Listed below are 11 crystals of space group P-6m2 together with their density of states near the Fermi level, Fermi velocity and density, as calculated in CP2K at the LDA level.

```
crystal  DOS within 0.2 eV of the Fermi level (states/eV per atom)  mean Fermi velocity (×10⁵ m/s)  density (g/cm³)
CoBN2                                                        0.390                            5.54            3.974
Zn2PCl                                                       0.152                            3.68            4.239
CdSiN2                                                       0.403                            4.33            5.052
LaAlGe                                                       0.177                            4.16            5.916
Mo2SiP                                                       0.433                            4.55            7.371
Co2GeP                                                       0.562                            5.22            7.634
Mn2SbAs                                                      0.550                            3.58            7.641
Co2AsP                                                       0.583                            4.90            7.644
Mo2AsP                                                       0.417                            5.88            8.397
ZrMoN2                                                       0.577                            2.65            8.481
Co2BiP                                                       0.464                            4.55           10.122
```

The density of states near the Fermi level and the density tend to rise together: a higher density of states near the Fermi level mostly goes with a higher density. Compare Co2GeP with Mo2AsP. The density of states near the Fermi level is 0.562 states/eV per atom for Co2GeP and 0.417 states/eV per atom for Mo2AsP, so Co2GeP has the higher density of states near the Fermi level, but its density is lower: 7.634 g/cm³ against 8.397 g/cm³. For the density, the extremes are Co2BiP (10.122 g/cm³) and CoBN2 (3.974 g/cm³), the former being the highest and the latter the lowest.